We report the volume per atom, formation energy and maximum atomic spin moment of 10 crystals of space group P4/mmm. The values were obtained from PBEsol calculations in VASP.

```
crystal	volume per atom (Å³)	formation energy (eV/atom)	max. spin moment of an atom (μB)
EuVSO2	13.79	-2.2290	6.5
KGdSn2O6	13.12	-2.1572	6.8
Ca2MnCoO6	10.18	-2.0610	2.4
Eu4AgAuGe2	24.36	-0.6463	6.5
EuBi3	29.71	-0.5427	6.6
Ga2FeCo	11.51	-0.2509	0.5
Mn4Co4CN	10.25	-0.0099	2.2
CoPd	12.67	0.0867	1.9
Mn2ZnAg	14.10	0.2117	3.4
MnHg3	19.61	0.2278	3.8
```

The maximum atomic spin moment is largest for KGdSn2O6 and smallest for Ga2FeCo. In most cases, the crystals with the larger maximum atomic spin moment also have the larger volume per atom. The tendency does not hold for KGdSn2O6 and MnHg3. Although KGdSn2O6 has a larger maximum atomic spin moment, 6.8 μB compared with 3.8 μB, its volume per atom of 13.12 Å³ is smaller than the 19.61 Å³ of MnHg3. The mean maximum atomic spin moment is 1.8 μB among the 4 crystals that contain cobalt and 5.6 μB among the others. EuVSO2 and EuBi3 match closely in maximum atomic spin moment (6.5 μB, 6.6 μB) but not in volume per atom (13.79 Å³, 29.71 Å³).